Densities of states near the Fermi level of crystals that contain silicon from calculation

The densities of states near the Fermi level in this table belong to 15 crystals that contain silicon and result from calculations with r2SCAN in Quantum ESPRESSO. You start from structures that were already relaxed with PBEsol. Unlike the other columns, the mean atomic mass comes from the chemical formula, not from a calculation.

| crystal | structure | DOS within 0.2 eV of the Fermi level (states/eV per atom) | mean atomic mass (u) |
|---|---|---|---|
| TiSi2 | Fddd | 0.334 | 34.68 |
| NiSi | P2_13 | 0.306 | 43.39 |
| NiSi | Pmmn | 0.262 | 43.39 |
| NiSi | Pnma | 0.242 | 43.39 |
| CoNiSi2 | P2_1 | 0.380 | 43.45 |
| Ti2NiPdSi4 | Pm | 0.391 | 46.65 |
| ZrTiSi2 | Pmc2_1 | 0.256 | 48.82 |
| ZrTi2NbSi4 | Pmmm | 0.497 | 49.03 |
| NiPd2RuSi4 | Pm | 0.238 | 60.62 |
| NiPdSi | half-Heusler | 0.538 | 64.40 |
| Ta2CrSi6 | C222 | 0.374 | 64.71 |
| WMoSi4 | P4/mmm | 0.074 | 65.36 |
| Hf3NiSi4 | Pm | 0.441 | 88.31 |
| NbReSi | P-62m | 0.642 | 102.40 |
| OsSi | CsCl type | 0.133 | 109.16 |

The density of states near the Fermi level ranges from 0.074 states/eV per atom for WMoSi4 up to 0.642 states/eV per atom for NbReSi. The mean atomic mass goes up and down with no clear dependence on the density of states near the Fermi level. These calculations do not tell us whether all of these crystals can be made. Some of them exist only on paper.